# Ionisation energy and electron affinity for a set of sheets that contain sulfur

The ionisation energy and electron affinity of 9 sheets that contain sulfur were calculated with LDA in SIESTA, and the results are collected in the following table.

```
crystal           form  ionisation energy (eV)  electron affinity (eV)
Ge2SeS    single layer                   4.623                    3.57
As2S3     single layer                   5.537                    4.53
WMoS4         2 layers                   5.567                    4.42
SnPHS3    single layer                   5.678                    3.91
Hf2TiS6   single layer                   6.212                    5.80
SnSeS         2 layers                   6.224                    5.50
Sc2Pb2S5  single layer                   6.291                    5.87
BiSbS3    single layer                   6.354                    5.43
ScInS3    single layer                   6.559                    6.08
```

ScInS3 and Ge2SeS mark the two ends of the electron affinity range, at 6.08 eV and 3.57 eV respectively. A higher ionisation energy is, for most entries, accompanied by a larger electron affinity.

Compared with As2S3, SnPHS3 combines a higher ionisation energy (5.678 eV versus 5.537 eV) with a smaller electron affinity (3.91 eV versus 4.53 eV), contrary to the tendency stated above. A further deviation concerns BiSbS3. Its ionisation energy is higher than that of Hf2TiS6 (6.354 eV against 6.212 eV), but its electron affinity is nevertheless smaller, at 5.43 eV compared with 5.80 eV for Hf2TiS6.